Defect formation energy and maximum gap near the Fermi level of selected point defects in crystals that contain sulfur

The following table summarizes calculated defect formation energy and maximum gap near the Fermi level for 10 point defects in crystals that contain sulfur. The calculations employed r2SCAN as implemented in GPAW 26.7.0.

\begin{tabular}{lrrrr}
\hline
crystal & crystal structure & defect & defect formation energy (eV) & max. gap near the Fermi level (eV) \\
\hline
Hf2Sn2SeS7 & Cm & Se-on-S antisite (site 1 of 5), cell of 24 atoms & 0.380 & 0.470 \\
Cd2HgS3 & P3m1 & Hg-on-Cd antisite (site 2 of 2), cell of 24 atoms & 1.132 & 0.691 \\
Hg2SeS & P-4m2 & S vacancy, cell of 31 atoms & 1.353 & 0.667 \\
PtSnSeS3 & Ima2 & S-on-Pt antisite, cell of 24 atoms & 3.096 & 0.718 \\
CdHgS2 & P-4m2 & Hg vacancy, cell of 31 atoms & 3.121 & 0.918 \\
ZnS & R3m & S-on-Zn antisite (site 5 of 5), cell of 30 atoms & 6.393 & 1.312 \\
GaInS3 & R3c & Ga-on-In antisite, cell of 40 atoms & 0.322 & 0.721 \\
GeS & – & Ge-on-S antisite, sheet, cell of 32 atoms & 3.011 & 0.941 \\
SnS2 & Fd-3m & Sn-on-S antisite, cell of 24 atoms & 1.279 & 0.345 \\
Zn4Te2SeS & P3m1 & Te vacancy (site 2 of 2), cell of 31 atoms & 3.185 & 1.180 \\
\hline
\end{tabular}

A higher defect formation energy is, for the most part, accompanied by a larger maximum gap near the Fermi level. This tendency is not without exceptions. Although the S vacancy in Hg2SeS has the higher defect formation energy (1.353 eV against 0.322 eV for the Ga-on-In antisite in GaInS3), its maximum gap near the Fermi level of 0.667 eV is smaller than that of the Ga-on-In antisite in GaInS3, 0.721 eV.

The defects considered are neutral. Their energies are given for atoms exchanged with the pure elements.